Band gap and maximum atomic spin moment in a set of crystals that contain cadmium

For 6 crystals that contain cadmium, the band gap and maximum atomic spin moment were calculated with WC, using SIESTA, and the results are collected in the following table. All structures were first relaxed with PBE, and the calculations were then performed on them. Unlike the other columns, the mean atomic mass is not calculated but taken from the formula.

\begin{tabular}{lrrr}
\hline
crystal & band gap (eV) & max. spin moment of an atom (μB) & mean atomic mass (u) \\
\hline
Zn2CdCuO4 (Amm2) & 0.0 & 0.000 & 46 \\
CrAlCdS4 (Imma) & 1.0 & 2.879 & 46 \\
Cr3AlCd2S8 (R-3m) & 0.7 & 2.899 & 47 \\
Mn6GaCdC2 (P4/mmm) & 0.0 & 2.945 & 54 \\
Cr2CdSe4 (spinel) & 0.5 & 3.232 & 76 \\
Mn2CdO4 (Fddd) & 0.8 & 3.600 & 41 \\
\hline
\end{tabular}

The maximum atomic spin moment ranges from 0.000 μB for Zn2CdCuO4 to 3.600 μB for Mn2CdO4. Sorting the crystals by maximum atomic spin moment gives no recognizable order in the band gap. Although the maximum atomic spin moment is almost equal for Cr3AlCd2S8 (2.899 μB) and Mn6GaCdC2 (2.945 μB), the band gap differs markedly, at 0.7 eV against 0.0 eV.